**Crystals that contain oxygen: calculated density and formation energy**

For 17 crystals that contain oxygen, the table gives the density and formation energy. These values come from calculations with MACE-MPA-0, carried out in MACE 0.3.16.

```
crystal,density (g/cm³),formation energy (eV/atom)
Sr2ZrHfO6 (I4/m),6.33,-3.4719
HfTiO4 (I4_1md),6.88,-3.4224
La2ZrPbO6 (R32),6.43,-2.8136
CaTiAl2O6 (P4/mmm),4.03,-2.7390
SrLa2SnO6 (R32),5.23,-2.7115
KTaO3 (Cmcm),4.34,-2.6442
NaLiLa2Sn4O12 (Pm),6.16,-2.2806
SnSiO4 (I-4),3.14,-2.2203
GaCuSi2O6 (R3),5.06,-2.0821
MgIn2O4 (spinel),5.73,-2.0251
MgSn2O4 (Imma),5.45,-1.8970
TaSbP4O10 (Pc),3.99,-1.8718
Ba2Cu3O5 (Cmmm),5.83,-1.5315
SnPbO3 (P4/mbm),8.90,-1.5280
AlIn3Cu4O8 (P2/m),5.89,-1.4595
SnO2 (P6_422),3.63,-1.4366
LiHgO (P4/mmm),9.03,-0.9236
```

In this set, the formation energy does not follow the density in any recognisable way. The density spans from 3.14 g/cm³ for SnSiO4 up to 9.03 g/cm³ for LiHgO.